**Calculated maximum shift of a host atom, defect formation energy and outward shift of the neighbours of tungsten vacancies**

Using PBE+D3(BJ) in VASP 6.6.1, the maximum shift of a host atom, defect formation energy and outward shift of the neighbours were calculated for 17 tungsten vacancies, and these values make up the table below.

```
crystal     crystal structure                                               defect  max. shift of a host atom (Å)  defect formation energy (eV)  mean outward shift of neighbours (Å)
WMoP2Cl2                 P3m1                          W vacancy, cell of 23 atoms                           0.20                         2.122                                 −0.11
WMoTeSe3                 Imm2  W vacancy (next to 2 Se and 4 Te), cell of 23 atoms                           0.13                         3.007                                 −0.10
WMoTe2S2                 P3m1                          W vacancy, cell of 23 atoms                           0.30                         3.449                                 −0.03
VWSe2S2                 P-6m2                          W vacancy, cell of 23 atoms                           0.05                         4.599                                 −0.05
WMoSe4                  P-6m2                          W vacancy, cell of 23 atoms                           0.06                         4.807                                 −0.04
W3MoSe8                  Pmm2            W vacancy (site 1 of 3), cell of 23 atoms                           0.05                         4.814                                 −0.04
WMoSe2S2                 P3m1           W vacancy (next to 6 Se), cell of 35 atoms                           0.11                         4.841                                 −0.10
W4Se7S                   P3m1            W vacancy (site 2 of 4), cell of 35 atoms                           0.06                         4.867                                 −0.06
ZrWSeS3                  P3m1                          W vacancy, cell of 23 atoms                           0.14                         4.963                                  0.05
NbWSe2S2                 P3m1                          W vacancy, cell of 23 atoms                           0.14                         5.204                                  0.01
W4Se3S5                    Cm            W vacancy (site 1 of 4), cell of 23 atoms                           0.40                         5.221                                 −0.01
W4Se5S3                  P3m1            W vacancy (site 2 of 4), cell of 35 atoms                           0.13                         5.294                                 −0.01
TaWSe2S2                P-6m2                          W vacancy, cell of 23 atoms                           0.10                         6.021                                  0.06
W2Mo2Se3S5               P3m1            W vacancy (site 1 of 2), cell of 35 atoms                           0.08                         6.209                                  0.05
W3MoSe4S4                Pmm2            W vacancy (site 1 of 3), cell of 23 atoms                           0.08                         6.301                                  0.02
WMo3S8                  P-6m2                          W vacancy, cell of 47 atoms                           0.08                         6.425                                  0.00
W3MoS8                   Pmm2            W vacancy (site 2 of 3), cell of 23 atoms                           0.08                         6.436                                  0.00
```

At 6.436 eV, the defect formation energy of the W vacancy in W3MoS8 is the highest in the table, whereas the W vacancy in WMoP2Cl2 has the lowest defect formation energy, with 2.122 eV. In most cases, the crystals with a higher defect formation energy are also the ones whose outward shift of the neighbours is larger, so the two properties tend to rise together. An example that breaks the trend is the W vacancy in WMoSe2S2, whose defect formation energy of 4.841 eV is higher than the 3.449 eV of the W vacancy in WMoTe2S2, but whose outward shift of the neighbours of −0.10 Å is smaller than the −0.03 Å of the W vacancy in WMoTe2S2. Among the 13 crystals that contain sulfur, the defect formation energy averages 5.372 eV, whereas the other crystals average 3.688 eV. The crystals the W vacancy in W4Se7S and the W vacancy in ZrWSeS3 show that a similar defect formation energy does not mean a similar outward shift of the neighbours, since their defect formation energy values are 4.867 eV and 4.963 eV but their outward shift of the neighbours values are −0.06 Å and 0.05 Å. The defect energies refer to neutral defects, where atoms are exchanged with the pure elements.